Results for crystals that contain platinum: densities of states near the Fermi level

Using CP2K 2026.2, the densities of states near the Fermi level of 10 crystals that contain platinum were calculated with PBE. The results are tabulated below. All structures had previously been relaxed using rev-vdW-DF2. The mean atomic mass was obtained from the formula, not from the calculations.

```
crystal     structure  mean atomic mass (u)  DOS within 0.2 eV of the Fermi level (states/eV per atom)
CdPtGe2O4          Cm                    65                                                      0.240
PtMoS4          P-6m2                    70                                                      0.498
ZrPtTe2S2          Pm                   101                                                      0.186
PdPtSe4          P2/m                   103                                                      0.348
NbPtTe2Se2       P2/m                   117                                                      0.711
TiPtTe4          P2/m                   126                                                      0.566
PdPtTe4          P2/m                   135                                                      0.457
Pt2SnTe6        P-3m1                   142                                                      0.470
NiPt3Te4          R3m                   144                                                      0.493
PtTe2       CdI2 type                   150                                                      0.416
```

NbPtTe2Se2 shows the highest density of states near the Fermi level of the table and ZrPtTe2S2 the lowest. The mean atomic mass and the density of states near the Fermi level do not appear to be related in any clear way here.